**Minimum direct gap, electron affinity and ionisation energy for films that contain oxygen**

The table below gives the minimum direct gap, electron affinity and ionisation energy of 8 films that contain oxygen, which I calculated with WC in GPAW. The crystal structures were relaxed beforehand with r2SCAN.

```
crystal       crystal structure    film  minimum direct gap (eV)  electron affinity (eV)  ionisation energy (eV)
TiWO5(100)               Pmn2_1   5.7 Å                    2.184                   5.467                    6.98
SnSiO4(010)            P2_12_12   9.8 Å                    1.845                   5.147                    6.90
ZnO(10-10)             wurtzite  11.4 Å                    0.861                   4.900                    5.76
MgGeO3(001)                Pnma   7.4 Å                    1.869                   4.813                    6.68
TiO2(100)                rutile   4.6 Å                    3.234                   4.719                    7.95
SiO2(0001)               P3_221   7.3 Å                    3.951                   4.303                    8.20
Hf2N2O(101)              I4/mmm  11.2 Å                    2.606                   2.947                    5.12
Li5AlO4(010)               Pmmn  12.8 Å                    3.336                   1.457                    4.77
```

SiO2(0001) has the largest minimum direct gap in the table, at 3.951 eV, and ZnO(10-10) the smallest, at 0.861 eV. Crystals with a larger minimum direct gap mostly have a smaller electron affinity. TiWO5(100) goes against this. Its minimum direct gap is larger than that of ZnO(10-10) (2.184 eV against 0.861 eV), yet its electron affinity is larger (5.467 eV against 4.900 eV).